Calculated Poisson's ratio and shear modulus of crystals that contain zinc

We calculated the Poisson's ratio and shear modulus of 7 crystals that contain zinc at the PET-OMat-S level with UPET. The values are listed in the table below. We note that the mean atomic mass follows from the composition and was not computed.

<table>
<tr><th>crystal</th><th>structure</th><th>Poisson's ratio</th><th>mean atomic mass (u)</th><th>shear modulus (GPa)</th></tr>
<tr><td>ZnCdF4</td><td>I4_1/a</td><td>0.4090</td><td>42.3</td><td>14.28</td></tr>
<tr><td>CaZnCr4S8</td><td>F-43m</td><td>0.3823</td><td>40.7</td><td>19.42</td></tr>
<tr><td>Mg2ZnCd2Ni</td><td>F222</td><td>0.3483</td><td>66.3</td><td>20.91</td></tr>
<tr><td>MgZn3Cd3Se7</td><td>R3m</td><td>0.3225</td><td>79.3</td><td>19.26</td></tr>
<tr><td>Zn4TeSe2S</td><td>P1</td><td>0.2924</td><td>72.4</td><td>25.63</td></tr>
<tr><td>Zn4Be2Te3Se3</td><td>Cm</td><td>0.2679</td><td>74.9</td><td>28.85</td></tr>
<tr><td>SrMgZnN2</td><td>P2/c</td><td>0.2148</td><td>41.1</td><td>70.59</td></tr>
</table>

SrMgZnN2 shows the highest shear modulus of all entries, 70.59 GPa. At the other end of the range lies ZnCdF4, with 14.28 GPa. In most cases, a crystal whose Poisson's ratio is higher has a shear modulus that is lower. CaZnCr4S8 and MgZn3Cd3Se7 depart from this trend: CaZnCr4S8 has the higher Poisson's ratio (0.3823 against 0.3225), yet its shear modulus is higher (19.42 GPa against 19.26 GPa).